# Table of band gap and volume per atom for crystals of two elements

For 11 crystals of two elements, the band gap and volume per atom were calculated with revPBE+D3(BJ) using VASP, and the results are collected below. Keep in mind that the mean atomic mass comes straight from the formula, not from the calculations.

```
crystal              band gap (eV)  mean atomic mass (u)  volume per atom (Å³)
TiC (rock salt)                0.0                 29.94                   9.7
SiC (zinc blende)              1.3                 20.05                  10.2
CaB2 (P6/mmm)                  0.0                 20.57                  11.7
Li2S (antifluorite)            3.4                 15.31                  13.9
WS2 (P6_3/mmc)                 0.8                 82.65                  16.7
SrO (rock salt)                3.4                 51.81                  17.2
NaCl (rock salt)               5.5                 29.22                  21.8
GaSb (zinc blende)             0.2                 95.74                  28.4
HgSe (zinc blende)             0.0                139.78                  29.2
BaS (rock salt)                2.2                 84.70                  32.6
KBr (rock salt)                4.7                 59.50                  36.0
```

Looking at the volume per atom, TiC is at the low end of the table with 9.7 Å³ and KBr at the high end with 36.0 Å³. As a rule, the volume per atom and the mean atomic mass go up together here, though not in every case. It does not hold for Li2S and TiC. Here the crystal with the larger volume per atom, Li2S (13.9 Å³ against 9.7 Å³), is also the one whose mean atomic mass is lower (15.31 u against 29.94 u).